**Calculated surface energy and mean nearest-neighbour distance of films that contain sodium**

Below are 9 films that contain sodium with their surface energy and mean nearest-neighbour distance. All values were calculated with PET-OMAD-S in UPET 0.3.1.

| crystal | crystal structure | film | surface energy (J/m²) | mean nearest-neighbour distance (Å) |
|---|---|---|---|---|
| NaCoO2(11-20) | R-3m | 8.8 Å | 1.8 | 1.9735 |
| NaS(10-10) | P-62m | 4.4 Å | 0.4 | 2.4172 |
| NaAlSeS(11-20) | R3m | 5.4 Å | 0.6 | 2.4395 |
| NaLiCl2(11-20) | R-3m | 11.3 Å | 0.3 | 2.4969 |
| NaGa4(100) | I4/mmm | 4.2 Å | 0.6 | 2.6509 |
| NaInTeSe(100) | C2/m | 12.0 Å | 0.1 | 2.7965 |
| K4NaCl5(010) | Immm | 12.3 Å | 0.1 | 3.0009 |
| Na3Sn(100) | I4/mmm | 9.6 Å | 0.3 | 3.1830 |
| NaBi(110) | P4/mmm | 9.6 Å | 0.3 | 3.2534 |

If you compare two crystals, the one with the higher surface energy usually has the smaller mean nearest-neighbour distance. NaBi(110) has a higher surface energy than NaInTeSe(100) (0.3 J/m² against 0.1 J/m²), but its mean nearest-neighbour distance, 3.2534 Å, is larger than that of NaInTeSe(100), 2.7965 Å.